Below, the mean nearest-neighbour distance, Poisson's ratio and bulk modulus of 12 crystals that contain nitrogen are shown. These values were obtained from PET-MAD-S 1.6 calculations in UPET. These results do not establish that all of the crystals can be made. Some exist only on paper.

| crystal | mean nearest-neighbour distance (Å) | Poisson's ratio | bulk modulus (GPa) |
|---|---|---|---|
| In2BN3 (Cmc2_1) | 1.7807 | 0.292 | 203.12 |
| Sc4AlGa2BN8 (P1) | 1.8703 | 0.201 | 121.02 |
| TaRuCN (P4/mmm) | 2.1664 | 0.396 | 301.94 |
| ZrWMo4N6 (P3m1) | 2.1739 | 0.257 | 295.03 |
| NbMoN2 (Imm2) | 2.1939 | 0.239 | 232.79 |
| NaHfCuN2 (P-4m2) | 2.2072 | 0.329 | 72.45 |
| ZrTaNb4N6 (Cm) | 2.2324 | 0.179 | 252.29 |
| Al6As3P2N (Cm) | 2.2362 | 0.256 | 82.43 |
| LiScNCl (R3m) | 2.2853 | 0.249 | 74.71 |
| Y2Sc3N5 (Immm) | 2.2868 | 0.178 | 166.85 |
| Pb2NCl (R-3m) | 2.7332 | 0.384 | 58.92 |
| Sr6BiSbN2 (Fm-3m) | 2.8146 | 0.191 | 48.09 |

- Of all entries, the bulk modulus of TaRuCN is highest (301.94 GPa). That of Sr6BiSbN2 is lowest (48.09 GPa).
- A tendency is seen between mean nearest-neighbour distance and bulk modulus. Where the mean nearest-neighbour distance is larger, the bulk modulus is mostly lower.
- ZrTaNb4N6 is an exception. Its mean nearest-neighbour distance is larger than that of Sc4AlGa2BN8 (2.2324 Å against 1.8703 Å). Yet its bulk modulus, 252.29 GPa, is higher than that of Sc4AlGa2BN8, 121.02 GPa.
- Compare ZrTaNb4N6 and Al6As3P2N. Their mean nearest-neighbour distance is close (2.2324 Å, 2.2362 Å). Their bulk modulus clearly differs (252.29 GPa, 82.43 GPa).